A table of crystals of space group R3 with their mean nearest-neighbour distance, net spin moment per atom and lattice parameter c

This table holds calculated mean nearest-neighbour distance, net spin moment per atom and lattice parameter c for 7 crystals of space group R3. The method was BLYP, run in SIESTA.

```
crystal    mean nearest-neighbour distance (Å)  net moment per atom (μB)  c (Å)
Mn2CdSnO6                                2.052                      0.79  14.51
Mn2CoSnO6                                2.025                      0.90  14.03
Mn2FeSnO6                                2.021                      1.19  14.02
Mn2NiSnO6                                2.013                      0.94  14.05
V3CrO6                                   1.998                      0.12  13.97
Mn3CrO6                                  1.968                      0.30  13.80
CrFe3O6                                  1.950                      0.20  13.97
```

The largest mean nearest-neighbour distance belongs to Mn2CdSnO6, with 2.052 Å. The smallest mean nearest-neighbour distance belongs to CrFe3O6, with 1.950 Å. Crystals with a larger lattice parameter c tend to have a larger mean nearest-neighbour distance as well. The rule is not strict. Mn2NiSnO6 is an exception. Its lattice parameter c is larger than that of Mn2CoSnO6 (14.05 Å against 14.03 Å). Yet its mean nearest-neighbour distance is smaller: 2.013 Å against 2.025 Å.

A calculation cannot show that a crystal can be made. Some of those listed exist only on paper.